The table lists volume per atom, Poisson's ratio, density and formation energy for 17 crystals that contain gallium, calculated with MACE-MPA-0 in MACE.

| crystal | structure | volume per atom (Å³) | Poisson's ratio | density (g/cm³) | formation energy (eV/atom) |
|---|---|---|---|---|---|
| YSc4GaN6 | P2/m | 11.83 | 0.2345 | 4.942 | -1.538 |
| AlGaRu2 | P4/mmm | 13.81 | 0.2677 | 8.980 | -0.483 |
| Li3GaIn2O6 | C2/m | 10.65 | 0.2715 | 5.408 | -1.911 |
| Lu2MgGa | Heusler | 23.16 | 0.2766 | 7.956 | -0.302 |
| Ga5SbAs2P2 | R3m | 23.64 | 0.2786 | 4.792 | -0.306 |
| LiGaS2 | I-42d | 20.58 | 0.2798 | 2.839 | -1.039 |
| Y3ScGaInN6 | Cm | 13.14 | 0.2833 | 6.112 | -1.101 |
| AlGaInSb3 | Pmn2_1 | 31.76 | 0.2938 | 5.026 | -0.143 |
| NbGaPb2O6 | P4/mmm | 13.21 | 0.3012 | 8.459 | -1.953 |
| Ga6As3P2N | P3m1 | 20.72 | 0.3241 | 4.802 | -0.261 |
| NbGaO4 | P2_1/c | 10.32 | 0.3268 | 6.079 | -2.244 |
| LaAlGa2O6 | R3 | 11.17 | 0.3288 | 5.965 | -2.595 |
| AlGaSe3 | Cm | 23.12 | 0.3306 | 4.792 | -0.627 |
| ScGaCu2O4 | P-31m | 12.33 | 0.3402 | 5.147 | -1.959 |
| Cs2GaAgCl6 | P-3m1 | 32.15 | 0.3438 | 3.389 | -1.480 |
| AlGaSe3 | R32 | 21.55 | 0.3450 | 5.142 | -0.571 |
| Ca2GaAgTe4 | I-42m | 38.64 | 0.4089 | 4.127 | -0.816 |

AlGaInSb3 has the highest formation energy (-0.143 eV/atom), LaAlGa2O6 the lowest (-2.595 eV/atom). The volume per atom and the formation energy tend to rise together, with some exceptions. Cs2GaAgCl6 and AlGaRu2 run against this: Cs2GaAgCl6 has the larger volume per atom (32.15 Å³ against 13.81 Å³), yet its formation energy is lower, -1.480 eV/atom against -0.483 eV/atom. The volume per atom of AlGaInSb3 is 31.76 Å³, that of Cs2GaAgCl6 is 32.15 Å³, nearly the same. The formation energy is -0.143 eV/atom for AlGaInSb3 but -1.480 eV/atom for Cs2GaAgCl6.